Minimum direct gap, effective hole mass and volume per atom across a set of crystals that contain bromine

Using VASP at the LAK level, we computed the minimum direct gap, effective hole mass and volume per atom of 6 crystals that contain bromine. The table collects these results.

```
crystal         structure  minimum direct gap (eV)  hole mass (mₑ)  volume per atom (Å³)
CsGeBr3  cubic perovskite                    0.985            0.09                35.103
CsSnBr3              Pnma                    3.063            1.21                38.097
CsPbBr3  cubic perovskite                    2.390            0.21                42.625
CsSnBr3  cubic perovskite                    0.984            0.09                40.626
CsBaBr3              Pnma                    4.899            1.84                41.667
CsCaBr3  cubic perovskite                    5.461            1.38                37.059
```

In most cases, the crystal with the larger effective hole mass also has the larger minimum direct gap. The tendency does not hold for CsBaBr3 and CsCaBr3. The effective hole mass of CsBaBr3 is larger, 1.84 mₑ against 1.38 mₑ, but its minimum direct gap, 4.899 eV, is smaller than that of CsCaBr3, 5.461 eV.